# Calculated band gap and mean nearest-neighbour distance of crystals with the zinc-blende structure

Listed here are 11 crystals with the zinc-blende structure together with their band gap and mean nearest-neighbour distance. The calculations used BLYP as implemented in VASP.

```
crystal  band gap (eV)  mean nearest-neighbour distance (Å)
YSe                0.0                                2.811
GaAs               0.0                                2.542
SiGe               0.6                                2.471
AlSb               0.9                                2.742
BAs                1.5                                2.114
BP                 1.6                                1.989
ZnS                1.8                                2.400
BeSe               3.0                                2.271
BeS                3.5                                2.132
MgO                3.7                                2.004
BN                 4.8                                1.579
```

At the top of the range in mean nearest-neighbour distance stands YSe with 2.811 Å. At the bottom stands BN with 1.579 Å. Crystals with a larger band gap mostly have a smaller mean nearest-neighbour distance. BeS and BP go against this: BeS has the larger band gap of the two (3.5 eV against 1.6 eV), yet its mean nearest-neighbour distance is larger, 2.132 Å against 1.989 Å. Along the series BN 1.579 Å, BP 1.989 Å, BAs 2.114 Å, where one element moves down its group, the mean nearest-neighbour distance rises at each step.